# Results for crystals of four elements: volume per atom and density

Using r2SCAN in the unnamed plane-wave code, we calculate the volume per atom and density for each of 12 crystals of four elements. The table shows the values.

| crystal | volume per atom (Å³) | density (g/cm³) |
|---|---|---|
| Ba2HfTiSe6 (Fm-3m) | 27.1 | 5.97 |
| AlInBN3 (P3m1) | 10.5 | 5.11 |
| Al2GaInN4 (Aem2) | 11.8 | 5.18 |
| RbKNb2O6 (R3m) | 13.4 | 5.05 |
| Al3NiPtIr (P4mm) | 13.2 | 11.05 |
| YScGaN3 (P3m1) | 11.8 | 5.78 |
| CoNi3Cu8Ag4 (P3m1) | 12.9 | 9.48 |
| Pd2Pt2SiGe (P-6m2) | 14.6 | 13.30 |
| NiPd2PtGe4 (Pm) | 15.5 | 10.13 |
| Mg2ZnSi3N6 (Cm) | 10.7 | 3.66 |
| Al2In2AsP3 (Pmm2) | 23.6 | 3.98 |
| Al2Ga2InP5 (Imm2) | 21.4 | 3.59 |

The density is highest for Pd2Pt2SiGe, at 13.30 g/cm³, and lowest for Al2Ga2InP5, at 3.59 g/cm³. Sorting by density leaves the volume per atom without a clear pattern.

Dividing the mean atomic mass, in u, by the volume per atom, in Å³, and multiplying by 1.6605 gives the density in g/cm³. We split the table into the 3 crystals that contain platinum and the others. The mean density is 11.49 g/cm³ for the first group and 5.31 g/cm³ for the second. The results say nothing about whether all of these crystals can be made. Some of them exist only on paper.